For 6 crystals that contain oxygen, I give the minimum direct gap and effective hole mass below. These are calculated values, obtained with HLE17 as implemented in VASP. All calculations start from structures relaxed with HSE06. The mean atomic mass needs no calculation. It is fixed by the formula.

```
crystal            minimum direct gap (eV)  hole mass (mₑ)  mean atomic mass (u)
Ba3ZnP2O (P4/mmm)                     1.46             0.5                    79
Au2MoO4 (spinel)                      1.83             2.8                    79
Ba2AgSbO6 (I4/m)                      0.98             2.5                    60
SbNO (I2_12_12_1)                     2.01             5.0                    51
Zr3TiO8 (I-42m)                       3.59             1.9                    37
CaO (rock salt)                       4.88             1.0                    28
```

The minimum direct gap is largest for CaO and smallest for Ba2AgSbO6, at 4.88 eV and 0.98 eV respectively. On the whole, a higher mean atomic mass mostly comes with a smaller minimum direct gap here. I note an exception in Au2MoO4 and Ba2AgSbO6. The mean atomic mass is 79 u for Au2MoO4 and 60 u for Ba2AgSbO6, and the minimum direct gap is 1.83 eV and 0.98 eV, so the minimum direct gap of Au2MoO4 is larger.